# Results for crystals of space group R3 that contain selenium: band gaps

This table holds calculated band gaps for 6 crystals of space group R3 that contain selenium. The calculations used LDA and were run in GPAW 26.7.0. For the structures, I used the result of a relaxation with PBE+D3(BJ) done before these runs. Unlike the other columns, the mean atomic mass follows from the formula alone and needs no calculation.

\begin{tabular}{lrr}
\hline
crystal & mean atomic mass (u) & band gap (eV) \\
\hline
Pt3Se5S & 112 & 0.00 \\
Mg2SiSe6S & 58 & 0.85 \\
ZrHfTiSe6 & 88 & 0.00 \\
Sn3SeS5 & 66 & 0.87 \\
Sn3Se5S & 87 & 0.33 \\
TaNbH2Se6 & 75 & 0.00 \\
\hline
\end{tabular}

Where the mean atomic mass is higher, the band gap is mostly smaller. Sn3SeS5 does not follow this: its mean atomic mass is higher than that of Mg2SiSe6S (66 u against 58 u), yet its band gap is larger (0.87 eV against 0.85 eV).